The table below lists the maximum zone-centre phonon frequency without LO shift and volume per atom of 17 crystals of space group Pmmm, which I calculated with r2SCAN in VASP 6.6.1. Unlike the other values, the mean atomic mass follows from the chemical formula and not from the calculations.

| crystal | mean atomic mass (u) | max. phonon at Γ, no LO shift (cm⁻¹) | volume per atom (Å³) |
|---|---|---|---|
| TiSi3O8 | 21.7 | 948.1 | 8.5 |
| Si3GeO8 | 23.7 | 946.6 | 8.2 |
| BaSrTiSnO6 | 48.8 | 767.5 | 13.1 |
| YSc2BN4 | 30.7 | 740.3 | 11.0 |
| Sc2AlGaN4 | 30.3 | 720.5 | 10.3 |
| Sc3AlN4 | 27.2 | 699.2 | 10.7 |
| YSc2AlN4 | 32.7 | 657.1 | 11.5 |
| Sc2GaInN4 | 41.3 | 635.9 | 11.3 |
| YSc2GaN4 | 38.1 | 623.7 | 11.8 |
| YSc2InN4 | 43.7 | 617.1 | 12.6 |
| MgCd3O4 | 53.2 | 504.2 | 12.3 |
| Al3Ni | 34.9 | 401.6 | 13.7 |
| Nb2AlCu | 69.1 | 351.8 | 15.8 |
| SrCaAsCl | 59.5 | 233.7 | 28.5 |
| NiCuPdSn | 86.8 | 228.0 | 14.2 |
| CoCuAgSn | 87.3 | 209.7 | 14.8 |
| CsGeI2Br | 107.8 | 135.8 | 39.4 |

If I compare two crystals from the table, the one with the larger volume per atom more often than not has the lower maximum zone-centre phonon frequency without LO shift. Compare BaSrTiSnO6 and Sc2GaInN4. The volume per atom is 13.1 Å³ for BaSrTiSnO6 and 11.3 Å³ for Sc2GaInN4, the maximum zone-centre phonon frequency without LO shift 767.5 cm⁻¹ and 635.9 cm⁻¹. Here the crystal with the larger volume per atom has the higher maximum zone-centre phonon frequency without LO shift, contrary to the trend.

I should add that calculations of this kind cannot show whether every crystal here can be made. Some exist only on paper.